Calculated band gap, effective electron mass and effective hole mass are given for 13 crystals that contain indium, using r2SCAN+rVV10 as implemented in VASP 6.6.1. Crystal structures were relaxed beforehand with r2SCAN. The formula alone determines the mean atomic mass listed in the table.

```
crystal               band gap (eV)  electron mass (mₑ)  hole mass (mₑ)  mean atomic mass (u)
Al2In6AsP7 (P3m1)               1.4               0.113             0.3                 64.66
NaSrIn3P4 (P-43m)               0.6               0.077             0.3                 64.33
Al2GaIn2N5 (I-4m2)              1.3               0.183             0.4                 42.34
ZnIn2S4 (I-4)                   2.1               0.213             0.5                 60.47
LiInSeS (I2_12_12_1)            2.4               0.277             0.5                 58.20
NaInS2 (I-42d)                  2.5               0.294             0.7                 50.48
Al2InN3 (Cmc2_1)                1.9               0.256             0.8                 35.13
ScAl2In2N5 (I-4m2)              1.5               0.232             0.9                 39.86
MgInBr3 (Pnma)                  2.2               0.539             1.0                 75.77
NaInO2 (I-42d)                  1.9               0.320             1.0                 42.45
CaInBr3 (Pnma)                  2.8               0.642             1.1                 78.92
ScInO3 (R32)                    3.5               0.364             1.4                 41.55
Al3InO6 (R3)                    4.4               0.386             2.1                 29.18
```

A larger effective electron mass mostly goes with a larger effective hole mass, though not in every case. Compared with ScAl2In2N5, LiInSeS has a larger effective electron mass (0.277 mₑ versus 0.232 mₑ) and yet a smaller effective hole mass (0.5 mₑ versus 0.9 mₑ). A mean effective hole mass of 1.5 mₑ is found for the 3 crystals that contain oxygen. The remaining crystals average 0.7 mₑ.